**Crystals that contain lithium: calculated minimum direct gaps**

Using GPAW at the LDA level, I obtained the minimum direct gaps for 15 crystals that contain lithium, as tabulated below. The geometries come from an earlier relaxation with PBEsol, not from the method used for the properties. Unlike the other columns, the mean atomic mass requires no calculation and is derived from the formula alone.

```
crystal	structure	mean atomic mass (u)	minimum direct gap (eV)
KLiTaNbSe6	R3	79	0.53
KLiBi2O6	R32	56	0.28
KLiBi2O6	R3	56	0.33
LiSbBr2F2	Pmn2_1	54	2.85
LiCdP	half-Heusler	50	0.62
NaLiTa2O6	R32	49	3.00
NaLiTa2O6	Cmmm	49	2.72
LiTaO3	R-3	47	4.39
Li2ICl	P3m1	44	3.67
LiBr	rock salt	43	4.83
LiInO2	R-3m	38	2.48
KLiS2	P6_3/mmc	28	1.70
NaLiAsPN4	I-4	24	4.28
CaLi2SiO4	I-42m	18	5.83
Li2SiO3	Cmc2_1	15	5.49
```

Crystals with a higher mean atomic mass tend to have a smaller minimum direct gap. Compare NaLiTa2O6 (R32) and KLiS2. The mean atomic mass of NaLiTa2O6 (R32) is higher (49 u against 28 u), but its minimum direct gap is larger (3.00 eV against 1.70 eV), contrary to the tendency. LiTaO3 and LiInO2 form a further counterexample. Here LiTaO3 has the higher mean atomic mass, 47 u compared with 38 u for LiInO2, whereas its minimum direct gap, 4.39 eV, is larger than the 2.48 eV found for LiInO2. The 4 crystals that contain potassium have a mean minimum direct gap of 0.71 eV, against 3.65 eV for the rest. CaLi2SiO4 shows the largest minimum direct gap in the table, 5.83 eV, while KLiBi2O6 (R32) shows the smallest, 0.28 eV.